The formation energy and basal-plane phonon-limited resistivity at 300 K of crystals of three elements

For 9 crystals of three elements, the table shows the formation energy and basal-plane phonon-limited resistivity at 300 K. These were obtained from r2SCAN calculations in the unnamed plane-wave code.

```json
[
  {"crystal": "ZrInNi2", "structure": "P6_3/mmc", "formation energy (eV/atom)": -0.4281, "basal-plane phonon-limited resistivity at 300 K (μΩ cm)": 18.98},
  {"crystal": "Li2PdH2", "structure": "I4/mmm", "formation energy (eV/atom)": -0.4656, "basal-plane phonon-limited resistivity at 300 K (μΩ cm)": 7.68},
  {"crystal": "NbVC2", "structure": "P-6m2", "formation energy (eV/atom)": -0.4765, "basal-plane phonon-limited resistivity at 300 K (μΩ cm)": 39.23},
  {"crystal": "Nb2Al3Ni", "structure": "P6_3/mmc", "formation energy (eV/atom)": -0.5812, "basal-plane phonon-limited resistivity at 300 K (μΩ cm)": 34.48},
  {"crystal": "NbAl5Ni4", "structure": "P4/mmm", "formation energy (eV/atom)": -0.6257, "basal-plane phonon-limited resistivity at 300 K (μΩ cm)": 10.79},
  {"crystal": "Nb2GaC", "structure": "R3m", "formation energy (eV/atom)": -0.6320, "basal-plane phonon-limited resistivity at 300 K (μΩ cm)": 14.98},
  {"crystal": "Zr2NbSi2", "structure": "P4/mbm", "formation energy (eV/atom)": -0.9164, "basal-plane phonon-limited resistivity at 300 K (μΩ cm)": 13.89},
  {"crystal": "Nb5C2N3", "structure": "P-6m2", "formation energy (eV/atom)": -0.9352, "basal-plane phonon-limited resistivity at 300 K (μΩ cm)": 15.61},
  {"crystal": "IrRuO4", "structure": "P-42_1m", "formation energy (eV/atom)": -1.0786, "basal-plane phonon-limited resistivity at 300 K (μΩ cm)": 12.21}
]
```

At the top of the range in basal-plane phonon-limited resistivity at 300 K stands NbVC2, with 39.23 μΩ cm. At the bottom stands Li2PdH2, with 7.68 μΩ cm. Knowing the formation energy of a crystal here says little about its basal-plane phonon-limited resistivity at 300 K.